Calculations with optB88-vdW in SIESTA 5.4.2 gave the maximum atomic spin moment and gap between filled and empty levels of 6 point defects in crystals that contain silicon, which are collected in the table below. Before these calculations, the structures had been relaxed using r2SCAN.

\begin{tabular}{lrrrr}
\hline
crystal & crystal structure & defect & max. spin moment of an atom (μB) & gap between filled and empty levels (eV) \\
\hline
Cd2SiGeO6 & R3 & Cd-on-Ge antisite, cell of 40 atoms & 0.214 & 0.383 \\
La2Si2O7 & P2\_1/m & N-doped, cell of 44 atoms & 0.860 & 0.606 \\
Si3Ge2SnN8 & Pm & Cr-doped, cell of 28 atoms & 1.776 & 0.738 \\
ZrSiO4 & I4\_1/a & B-doped, cell of 60 atoms & 0.185 & 0.000 \\
Si3N4 & Fd-3m & 3.12\% C & 0.427 & 0.000 \\
Si3GeO8 & C2 & Ga-doped, cell of 48 atoms & 0.192 & 0.000 \\
\hline
\end{tabular}

A larger gap between filled and empty levels was usually found in the crystals whose maximum atomic spin moment was larger. One exception was Si3N4 with 3.12% C, whose maximum atomic spin moment of 0.427 μB was larger than the 0.214 μB of the Cd-on-Ge antisite in Cd2SiGeO6, while its gap between filled and empty levels, 0.000 eV, was smaller than that of the Cd-on-Ge antisite in Cd2SiGeO6, 0.383 eV.